## Computed maximum zone-centre phonon frequency without LO shift and mean nearest-neighbour distance for crystals of three elements

In this table, 8 crystals of three elements appear with their maximum zone-centre phonon frequency without LO shift and mean nearest-neighbour distance. None of the numbers were measured. All were calculated with Stillinger-Weber in LAMMPS 22 Jul 2025.

```
crystal    structure  max. phonon at Γ, no LO shift (cm⁻¹)  mean nearest-neighbour distance (Å)
Zn7Se3S4         R3m                                   462                               2.3746
Zn5Te2Se3       Imm2                                   326                               2.4951
CdHg2S3         C222                                   362                               2.5307
Cd2HgSe3       I-4m2                                   252                               2.6230
Cd5Te3Se2      I-4m2                                   240                               2.7071
CdZnS2        Pmc2_1                                   453                               2.3910
ZnHg3Te4        Amm2                                   254                               2.7207
Zn2TeS        P6_3mc                                   419                               2.4403
```

The highest maximum zone-centre phonon frequency without LO shift in the table belongs to Zn7Se3S4, at 462 cm⁻¹, and the lowest to Cd5Te3Se2, at 240 cm⁻¹. As a tendency, mean nearest-neighbour distance drops as maximum zone-centre phonon frequency without LO shift grows. Entries with a higher maximum zone-centre phonon frequency without LO shift generally show a smaller mean nearest-neighbour distance. For CdHg2S3 and Zn5Te2Se3 the tendency is reversed: maximum zone-centre phonon frequency without LO shift 362 cm⁻¹ against 326 cm⁻¹, mean nearest-neighbour distance 2.5307 Å against 2.4951 Å, so CdHg2S3 has the higher maximum zone-centre phonon frequency without LO shift but the larger mean nearest-neighbour distance. Averaged over the 4 crystals that contain sulfur, the maximum zone-centre phonon frequency without LO shift is 424 cm⁻¹, against 268 cm⁻¹ for the rest.